### Calculated formation energy and lattice parameter a of crystals with the cubic perovskite structure

This table holds 8 crystals with the cubic perovskite structure. For each one it gives the formation energy and lattice parameter a, as calculated with PET-MAD-S 1.6 in UPET.

| crystal | formation energy (eV/atom) | a (Å) |
|---|---|---|
| KCdF3 | −2.705 | 4.38 |
| CsCdF3 | −2.751 | 4.47 |
| CsScCl3 | −2.243 | 5.13 |
| BaLiF3 | −3.842 | 3.98 |
| CsGeBr3 | −1.346 | 5.54 |
| RbCdF3 | −2.738 | 4.41 |
| TiPbS3 | −1.010 | 4.76 |
| BaAgF3 | −2.660 | 4.49 |

The formation energy is highest for TiPbS3 (−1.010 eV/atom) and lowest for BaLiF3 (−3.842 eV/atom). In most cases, a crystal with a larger lattice parameter a also has a higher formation energy. This is a tendency, not a law. KCdF3 and CsCdF3 are a counterexample. With 4.47 Å against 4.38 Å, CsCdF3 has the larger lattice parameter a. But its formation energy is lower: −2.751 eV/atom, against −2.705 eV/atom for KCdF3. In the series KCdF3 −2.705 eV/atom, RbCdF3 −2.738 eV/atom, CsCdF3 −2.751 eV/atom, one element moves down its group. The formation energy falls at each step. Of the crystals here, 5 contain fluorine. For them the mean formation energy is −2.939 eV/atom, against −1.533 eV/atom for the others.